**Computed band gaps for a set of crystals that contain gallium**

We begin with a table of 10 crystals that contain gallium and their band gaps. The values come from calculations with GLLB-SC, carried out in GPAW. The crystal structures were relaxed beforehand with PBEsol, a different method from the one used for these values. The mean atomic mass follows from the formula alone, so it is not among the calculated results.

```
crystal            band gap (eV)  mean atomic mass (u)
Ga3SbAs2 (C2)              0.580                 80.13
AlGa5As6 (P3m1)            1.207                 68.76
Ga4SbAs2P3 (Cm)            0.611                 64.34
AlGaInP3 (Cm)              2.619                 50.74
Y3GaN4 (Cmmm)              2.144                 49.06
ZnGa2S4 (P-42m)            3.625                 47.58
AlGa5P6 (P3m1)             2.608                 46.79
AlGa6InN8 (P-42m)          2.766                 42.01
YSc3GaN5 (Cmcm)            1.510                 36.35
GaPO4 (I-4)                8.423                 27.45
```

Among the crystals in the table, GaPO4 has the largest band gap (8.423 eV), and Ga3SbAs2 has the smallest band gap (0.580 eV). The mean atomic mass and the band gap tend to move in opposite directions: where the mean atomic mass is higher, the band gap is mostly smaller. We should not read too much into this tendency. For AlGaInP3 the mean atomic mass is 50.74 u and for YSc3GaN5 it is 36.35 u, so AlGaInP3 has the higher mean atomic mass. Its band gap, however, is larger, at 2.619 eV against 1.510 eV.